In the following table I have gathered the formation energy, density and volume per atom of 9 crystals that contain lanthanum, which were obtained from LDA calculations carried out in VASP 6.6.1. The column for mean atomic mass follows from the formula alone and is therefore not a calculated result.

| crystal | formation energy (eV/atom) | mean atomic mass (u) | density (g/cm³) | volume per atom (Å³) |
|---|---|---|---|---|
| LaPd2Ge2 (I4/mmm) | -0.89 | 99.4 | 8.862 | 18.626 |
| LaRh2Ge2 (I4/mmm) | -0.93 | 98.0 | 9.075 | 17.931 |
| La2SiGe (Pmn2_1) | -0.80 | 94.6 | 6.342 | 24.776 |
| LaLuO3 (R-3c) | -3.83 | 72.4 | 8.507 | 14.127 |
| La2LuAlO6 (R-3) | -3.77 | 57.6 | 7.788 | 12.276 |
| LaGaO3 (R-3c) | -3.11 | 51.3 | 7.480 | 11.393 |
| La2AlFeO6 (Fm-3m) | -3.26 | 45.7 | 7.248 | 10.461 |
| LaYMgO4 (I4mm) | -3.55 | 45.2 | 6.133 | 12.227 |
| LaCeB8C4 (I4/mmm) | 0.00 | 29.5 | 5.464 | 8.977 |

- The two ends of the range of volume per atom are La2SiGe, with the largest volume per atom of 24.776 Å³, and LaCeB8C4, with the smallest volume per atom of 8.977 Å³.
- Crystals with a larger volume per atom tend to have a higher mean atomic mass as well, although this is a general tendency and not a strict rule.
- La2SiGe does not follow this trend, however: its volume per atom is larger than that of LaPd2Ge2 (24.776 Å³ against 18.626 Å³), yet its mean atomic mass, 94.6 u, is lower than the 99.4 u of LaPd2Ge2.
- Taking only the 3 crystals that contain germanium, the mean volume per atom is 20.444 Å³, while for the remaining crystals it is 11.577 Å³.